The table lists the minimum optical phonon frequency and formation energy of 9 crystals of space group Pmc2_1, calculated with PET-OMAD-S in UPET.

```
crystal,min. optical phonon at Γ (cm⁻¹),formation energy (eV/atom)
ZrNbSi2,143,-0.85
ZrVSi2,142,-0.65
YNbSi2,125,-0.70
MoSiGe,124,-0.39
SrTiSi2,115,-0.37
ZrTaSi2,112,-0.77
PdPtGe2,63,-0.52
AlTlPN,49,-0.20
CuAgAs2S2,29,-0.11
```

At the extremes of formation energy stand CuAgAs2S2 with -0.11 eV/atom and ZrNbSi2 with -0.85 eV/atom. The formation energy mostly falls as the minimum optical phonon frequency rises: a higher minimum optical phonon frequency tends to come with a lower formation energy. The trend fails for ZrVSi2 against ZrTaSi2. With the higher minimum optical phonon frequency (142 cm⁻¹ against 112 cm⁻¹), ZrVSi2 has the higher formation energy (-0.65 eV/atom against -0.77 eV/atom).